### Calculated work function and density of states near the Fermi level of films with (0001) faces

The following table summarises the work function and density of states near the Fermi level obtained so far for 8 films with (0001) faces. Every value comes from a calculation with PBEsol, run in GPAW. The structures used here were relaxed beforehand with PBE.

```json
[
  {"crystal": "Mg3Au(0001)", "crystal structure": "–", "film": "13 Å, Mg at the surface", "work function (eV)": 3.4, "DOS within 0.2 eV of the Fermi level (states/eV per atom)": 0.339},
  {"crystal": "Ti2Ag(0001)", "crystal structure": "–", "film": "14 Å, Ag at the surface", "work function (eV)": 3.9, "DOS within 0.2 eV of the Fermi level (states/eV per atom)": 1.010},
  {"crystal": "VSi2(0001)", "crystal structure": "P6_222", "film": "8.5 Å", "work function (eV)": 4.2, "DOS within 0.2 eV of the Fermi level (states/eV per atom)": 0.993},
  {"crystal": "Mg7In2Au3(0001)", "crystal structure": "–", "film": "13 Å, In at the surface", "work function (eV)": 4.2, "DOS within 0.2 eV of the Fermi level (states/eV per atom)": 0.515},
  {"crystal": "Zn(0001)", "crystal structure": "hcp", "film": "7.4 Å", "work function (eV)": 4.4, "DOS within 0.2 eV of the Fermi level (states/eV per atom)": 0.205},
  {"crystal": "Ga3Ni2(0001)", "crystal structure": "P-3m1", "film": "9.8 Å", "work function (eV)": 4.4, "DOS within 0.2 eV of the Fermi level (states/eV per atom)": 0.360},
  {"crystal": "CoCu2(0001)", "crystal structure": "P-3m1", "film": "19.0 Å", "work function (eV)": 5.0, "DOS within 0.2 eV of the Fermi level (states/eV per atom)": 0.871},
  {"crystal": "Co2Ir(0001)", "crystal structure": "–", "film": "12 Å, Ir at the surface", "work function (eV)": 5.5, "DOS within 0.2 eV of the Fermi level (states/eV per atom)": 1.023}
]
```

The work function and the density of states near the Fermi level do not appear to be connected in any clear way for these crystals.